**Maximum atomic spin moment and maximum gap near the Fermi level for point defects in crystals that contain oxygen**

Each row is one of 16 point defects in crystals that contain oxygen. The columns hold maximum atomic spin moment and maximum gap near the Fermi level. The values come from PBEsol calculations run in Quantum ESPRESSO 7.5.

| crystal | crystal structure | defect | max. spin moment of an atom (μB) | max. gap near the Fermi level (eV) |
|---|---|---|---|---|
| ZnCoO3 | R-3 | Ga-doped, cell of 40 atoms | 0.64 | 0.5 |
| ScGaCu2O4 | P-3m1 | Cu-on-Sc antisite, cell of 32 atoms | 0.77 | 0.5 |
| ZrHfTi2O8 | Cmm2 | 6.25% P | 0.32 | 0.8 |
| NaCuO | I4/mmm | Co-doped, cell of 36 atoms | 1.66 | 0.6 |
| MnCuO2 | P-1 | Li-doped, cell of 32 atoms | 3.03 | 0.5 |
| Mg4SiGeO8 | P3m1 | Mg vacancy (site 1 of 2), cell of 27 atoms | 0.28 | 3.8 |
| Cd3TeO6 | P2_1/c | 8.33% N | 0.58 | 0.5 |
| MgMnO2 | C2/m | Mn vacancy, cell of 31 atoms | 3.94 | 0.5 |
| SiO2 | P6_322 | 8.33% Sb | 0.15 | 3.3 |
| Al3InO6 | R3 | Cd-doped, cell of 40 atoms | 0.09 | 3.2 |
| LaNbO4 | C2/c | N-doped, cell of 24 atoms | 0.52 | 2.5 |
| ZrTiPb2O6 | P4mm | middle pair of Cl dopants, cell of 30 atoms | 0.46 | 2.4 |
| Si2GeO6 | C2 | In-doped, cell of 36 atoms | 0.11 | 4.2 |
| Sc3BiO6 | R3 | Sc vacancy (site 2 of 3), cell of 39 atoms | 0.15 | 2.6 |
| YAsO4 | I4_1/amd | Y interstitial, cell of 37 atoms | 0.10 | 1.0 |
| Li7TaO6 | R3 | 8.33% N | 0.56 | 2.9 |

The 3 crystals that contain silicon have a mean maximum gap near the Fermi level of 3.8 eV. The others have a mean of 1.4 eV. Where the maximum gap near the Fermi level is larger, the maximum atomic spin moment is usually smaller. The Mg vacancy in Mg4SiGeO8 and the Y interstitial in YAsO4 are one exception to this. The maximum gap near the Fermi level of the Mg vacancy in Mg4SiGeO8 is larger (3.8 eV against 1.0 eV). Its maximum atomic spin moment is larger (0.28 μB against 0.10 μB). Co-doped NaCuO and Cd3TeO6 with 8.33% N likewise break the pattern. The maximum gap near the Fermi level is larger for Co-doped NaCuO (0.6 eV) than for Cd3TeO6 with 8.33% N (0.5 eV). The maximum atomic spin moment of Co-doped NaCuO (1.66 μB) is still larger than that of Cd3TeO6 with 8.33% N (0.58 μB).